Density of states near the Fermi level and work function of films that contain niobium

The table below lists the density of states near the Fermi level and work function of 8 films that contain niobium, calculated with r2SCAN in VASP. I should mention that the geometries were relaxed with LDA before these calculations were done.

```
crystal        crystal structure    film  DOS within 0.2 eV of the Fermi level (states/eV per atom)  work function (eV)
TaNb2CN2(010)               Immm   8.8 Å                                                        0.4                 3.1
NbAlN2(11-20)              P-3m1   4.3 Å                                                        0.4                 3.6
Nb2W3Mo2(100)               C2/m  14.8 Å                                                        0.6                 3.8
HfNbN2(11-20)              P-3m1   6.0 Å                                                        0.6                 4.1
TaNbN2(11-20)              P-6m2   4.4 Å                                                        0.8                 4.1
NbMoAs2(100)                Imm2   8.3 Å                                                        0.8                 4.4
NbAlRu2(110)             Heusler   6.4 Å                                                        0.7                 4.5
NbW(010)                    Cmmm   4.5 Å                                                        1.1                 4.6
```

As a rule, a larger work function goes with a higher density of states near the Fermi level in this table, with some exceptions. Compare NbAlRu2(110) and TaNbN2(11-20): the work function is larger for NbAlRu2(110) (4.5 eV, against 4.1 eV), but the density of states near the Fermi level is lower (0.7 states/eV per atom, against 0.8 states/eV per atom). For the 4 crystals that contain nitrogen, the average density of states near the Fermi level is 0.6 states/eV per atom. For all the others it is 0.8 states/eV per atom.